Table of minimum direct gap, electron affinity and ionisation energy for films with (11-20) faces

We calculated the minimum direct gap, electron affinity and ionisation energy of 12 films with (11-20) faces with vdW-DF-cx. The calculations were run in SIESTA, and the results are collected in the table below. All structures were first relaxed with PBE. Only then were the listed properties calculated, with a different method.

| crystal | crystal structure | film | minimum direct gap (eV) | electron affinity (eV) | ionisation energy (eV) |
|---|---|---|---|---|---|
| InCuO2(11-20) | R-3m | 8.4 Å | 0.2 | 4.4 | 4.6 |
| Ga3AsP2(11-20) | P3m1 | 5.9 Å | 0.7 | 4.8 | 5.2 |
| GaInSb2(11-20) | P3m1 | 6.8 Å | 1.0 | 4.2 | 4.8 |
| GaInN2(11-20) | R3m | 6.8 Å | 1.1 | 4.5 | 5.3 |
| Ga2InAs3(11-20) | P3m1 | 8.3 Å | 1.1 | 3.9 | 5.0 |
| Al4SiC2(11-20) | R-3m | 3.6 Å | 1.1 | 3.6 | 4.3 |
| ZnSiN2(11-20) | R3m | 9.2 Å | 1.2 | 4.1 | 5.3 |
| CdHgSeS(11-20) | P3m1 | 4.3 Å | 2.1 | 3.8 | 5.9 |
| MgZn2Te3(11-20) | P3m1 | 6.7 Å | 2.2 | 3.2 | 5.4 |
| Zn2CdHgS4(11-20) | P3m1 | 4.0 Å | 2.5 | 3.4 | 5.9 |
| AlN(11-20) | wurtzite | 6.3 Å | 2.8 | 3.1 | 5.9 |
| CsRbICl(11-20) | R3m | 5.1 Å | 4.3 | 0.9 | 5.1 |

The largest electron affinity in the table belongs to Ga3AsP2(11-20) (4.8 eV). The smallest electron affinity belongs to CsRbICl(11-20) (0.9 eV). The electron affinity and the minimum direct gap tend to run in opposite directions here. Where the electron affinity is larger, the minimum direct gap is mostly smaller. One exception is GaInN2(11-20). Its electron affinity is larger than that of GaInSb2(11-20) (4.5 eV against 4.2 eV), yet its minimum direct gap is larger (1.1 eV against 1.0 eV). A mean electron affinity of 4.3 eV is found for the 4 crystals that contain gallium, against 3.3 eV for all other crystals in the table.